Beryllium-doped crystals that contain arsenic and their calculated distance to the site's neighbours and change in volume per atom

Calculations with PBEsol in GPAW 26.7.0 supply the distance to the site's neighbours and change in volume per atom of 14 beryllium-doped crystals that contain arsenic, and these values make up the table below.

```
crystal      crystal structure                      defect  mean distance to neighbours (Å)  change in volume (%)
Al2GaAs3                  C2/m  Be-doped, cell of 30 atoms                             2.51                -1.472
AlGa3Sb2As2              P-4m2  Be-doped, cell of 32 atoms                             2.42                -1.991
Ga6SbAs5                  P31m  Be-doped, cell of 36 atoms                             2.30                -1.744
AlGa2As3                  P3m1  Be-doped, cell of 36 atoms                             2.28                -1.634
GaAlAs2                   P3m1  Be-doped, cell of 36 atoms                             2.28                -1.623
GaAl3As4                 P-43m  Be-doped, cell of 32 atoms                             2.28                -1.789
AlAs               zinc blende  Be-doped, cell of 32 atoms                             2.28                -1.736
Al6As5P                   P3m1  Be-doped, cell of 36 atoms                             2.28                -1.546
GaAs                  wurtzite  Be-doped, cell of 36 atoms                             2.28                -1.744
Al5As4P                  I-4m2  Be-doped, cell of 50 atoms                             2.27                -1.088
AlGa4As5                   I-4  Be-doped, cell of 40 atoms                             2.27                -1.527
Ga3As2P                   P3m1  Be-doped, cell of 24 atoms                             2.24                -2.599
AlBAs2                    P3m1  Be-doped, cell of 36 atoms                             2.21                -2.399
Ga5BAs6                   P3m1  Be-doped, cell of 48 atoms                             2.20                 0.488
```

The largest change in volume per atom in the table belongs to Be-doped Ga5BAs6 (0.488 %), the smallest to Be-doped Ga3As2P (-2.599 %). For these crystals, knowing the change in volume per atom tells us little about the distance to the site's neighbours.